### Volume per atom, elastic constant C44 and Poisson's ratio of crystals that contain scandium

Here you find calculated volume per atom, elastic constant C44 and Poisson's ratio for 20 crystals that contain scandium. The method is SevenNet-0, and the program is SevenNet 0.13.0.

```
crystal              volume per atom (Å³)  C44 (GPa)  Poisson's ratio
ScAlO3 (R3c)                       10.060         96             0.28
Sc2Al3GaIn2O12 (R3)                10.569         71             0.30
Sc3AlO6 (R3)                       11.075         89             0.30
Sc3InO6 (R3)                       12.296         69             0.32
MgScGaO4 (R3m)                     11.592         65             0.32
Sc2GaInO6 (R3)                     11.779         64             0.33
ScInO3 (R-3c)                      12.771         52             0.33
ScInO3 (R32)                       12.666         61             0.33
Sc2GaInO6 (P-6m2)                  12.395         72             0.33
ScAl2N3 (I-4m2)                    11.877         89             0.33
LaScAlBiO6 (R3)                    13.392         31             0.34
La2ScGaO6 (P-6m2)                  14.858         75             0.35
Cs2ScInF6 (Fm-3m)                  20.986          7             0.35
MgSc4ZnN4F4 (F-43m)                13.489         32             0.38
ScAgS2 (P3m1)                      21.090         11             0.38
ScGaCuC2 (P-4m2)                   13.374         36             0.38
LaSc2TiO6 (P-3m1)                  13.537         62             0.38
ScZn2Ge (P4/mmm)                   16.929         18             0.39
Sc2PdPtBi2 (R3m)                   23.196         17             0.41
ScAg (CsCl type)                   20.452         22             0.42
```

As a rule, a larger volume per atom comes with a higher Poisson's ratio. There may be exceptions. Compare La2ScGaO6 (volume per atom 14.858 Å³, Poisson's ratio 0.35) with ScGaCuC2 (volume per atom 13.374 Å³, Poisson's ratio 0.38). La2ScGaO6 has the larger volume per atom, yet the lower Poisson's ratio. Compare Cs2ScInF6 with MgSc4ZnN4F4 as well. The volume per atom is 20.986 Å³ for Cs2ScInF6 and 13.489 Å³ for MgSc4ZnN4F4. So Cs2ScInF6 has the larger volume per atom. But the Poisson's ratio of Cs2ScInF6 (0.35) is lower than that of MgSc4ZnN4F4 (0.38). This is a further exception.